## Calculated surface energy, mean nearest-neighbour distance and net spin moment per atom across films with (10-10) faces

The values of surface energy, mean nearest-neighbour distance and net spin moment per atom in the table come from PBEsol calculations in the unnamed plane-wave code on 17 films with (10-10) faces.

| crystal | crystal structure | film | surface energy (J/m²) | mean nearest-neighbour distance (Å) | net moment per atom (μB) |
|---|---|---|---|---|---|
| Mn2ZnO6(10-10) | P-31m | 12.4 Å | 0.3 | 1.7645 | 0.44 |
| CrF3(10-10) | R-3c | 4.3 Å | 0.6 | 1.8535 | 0.75 |
| Cr2GaC(10-10) | P6_3/mmc | 4.9 Å | 2.8 | 2.1031 | 0.41 |
| FeCo8Ni3(10-10) | P-31m | 3.7 Å | 2.9 | 2.3148 | 1.61 |
| Fe2Co3Ge(10-10) | P-3m1 | 6.9 Å | 2.4 | 2.3385 | 1.56 |
| FeNi(10-10) | R-3m | 3.6 Å | 2.7 | 2.3786 | 1.78 |
| Ni(10-10) | hcp | 8.5 Å | 2.3 | 2.3976 | 0.67 |
| MgCo2(10-10) | P6_3/mmc | 8.2 Å | 1.8 | 2.4337 | 0.95 |
| Co2Rh(10-10) | P-3m1 | 8.9 Å | 2.4 | 2.4412 | 1.26 |
| NiPd(10-10) | R-3m | 3.8 Å | 2.1 | 2.4511 | 0.60 |
| MnAl2Si(10-10) | P6_3/mmc | 6.9 Å | 2.4 | 2.4526 | 0.31 |
| FePd(10-10) | R-3m | 3.9 Å | 2.0 | 2.4639 | 1.72 |
| MnInCu4(10-10) | P6_3mc | 12.7 Å | 1.5 | 2.5120 | 0.66 |
| HfMnGe(10-10) | P-62m | 17.0 Å | 2.4 | 2.5418 | 0.65 |
| FeSn(10-10) | P6/mmm | 7.5 Å | 1.4 | 2.5868 | 1.04 |
| TiCrSb2(10-10) | P-3m1 | 7.0 Å | 1.3 | 2.6968 | 0.73 |
| EuIn2Bi2(10-10) | P-3m1 | 13.9 Å | 0.5 | 3.0707 | 1.41 |

In this table, the surface energy and the net spin moment per atom show no clear relation. For the 5 crystals that contain iron, the mean net spin moment per atom is 1.54 μB, while the remaining crystals average 0.74 μB.